Using VASP with PBE+D3(BJ), we calculated the band gap and electron affinity of 14 sheets that contain copper. The table summarizes the values.

```
crystal,form,band gap (eV),electron affinity (eV)
CuCl,single layer,2.6,3.223
LiCuBr2,single layer,2.4,3.031
CuI,"turned 180°, I over a hollow",1.9,2.808
CuAgI2,single layer,1.8,3.239
Cu2WS4,single layer,1.6,4.037
CuTeBr,2 layers,0.9,4.197
CuTe2Cl,single layer,0.9,4.143
InCuP2Se6,2 layers,0.8,4.838
CuH2SO5,single layer,0.6,6.255
AlCuI4,single layer,0.6,4.158
LiHf2CuSe5,single layer,0.4,4.196
GaCuBr4,3 layers,0.3,4.867
InCuTe2,3 layers,0.3,4.073
CuCl2,single layer,0.2,6.379
```

In most cases, a larger electron affinity goes together with a smaller band gap. Compare InCuP2Se6 and InCuTe2: the electron affinity is larger for InCuP2Se6 (4.838 eV as opposed to 4.073 eV), yet the band gap of InCuP2Se6 is larger, at 0.8 eV against 0.3 eV. The electron affinity of Cu2WS4 (4.037 eV) is close to that of InCuTe2 (4.073 eV), but the band gap is clearly different, at 1.6 eV against 0.3 eV. The largest band gap in the table belongs to CuCl (2.6 eV), and the smallest belongs to CuCl2 (0.2 eV).